Calculated band gaps of crystals of four elements

For 12 crystals of four elements, the table gives the band gaps as calculated with PBE+D3 in SIESTA. The crystal structures used here are relaxed beforehand with r2SCAN. The mean atomic mass needs no calculation, since the formula fixes it.

| crystal | mean atomic mass (u) | band gap (eV) |
|---|---|---|
| Cs2InAgI6 (Fm-3m) | 124.99 | 0.000 |
| Cs2InAgF6 (Fm-3m) | 60.25 | 2.172 |
| Cs2InAgCl6 (Fm-3m) | 70.12 | 1.115 |
| AlGa2In3N6 (Cm) | 49.58 | 0.801 |
| CdHgSeS (R3m) | 106.01 | 0.000 |
| Al3GaAsP3 (Cm) | 39.81 | 1.577 |
| HgPbTeS (P3m1) | 141.86 | 0.321 |
| Zn5HgSe2S4 (Cm) | 67.81 | 1.127 |
| GaIn3AsP3 (Cm) | 72.75 | 0.539 |
| AlGa2In3Sb6 (Cm) | 103.45 | 0.000 |
| ZnHgTeS (P3m1) | 106.41 | 0.000 |
| Cs2InAgBr6 (Fm-3m) | 96.79 | 0.300 |

- We see a steady fall of the band gap in the series Cs2InAgF6 2.172 eV, Cs2InAgCl6 1.115 eV, Cs2InAgBr6 0.300 eV, Cs2InAgI6 0.000 eV, in which one element moves down its group.
- As a rule, where the band gap is larger, the mean atomic mass is lower.
- Compare HgPbTeS with AlGa2In3Sb6: HgPbTeS has the larger band gap, 0.321 eV against 0.000 eV, while its mean atomic mass of 141.86 u is higher than the 103.45 u of AlGa2In3Sb6.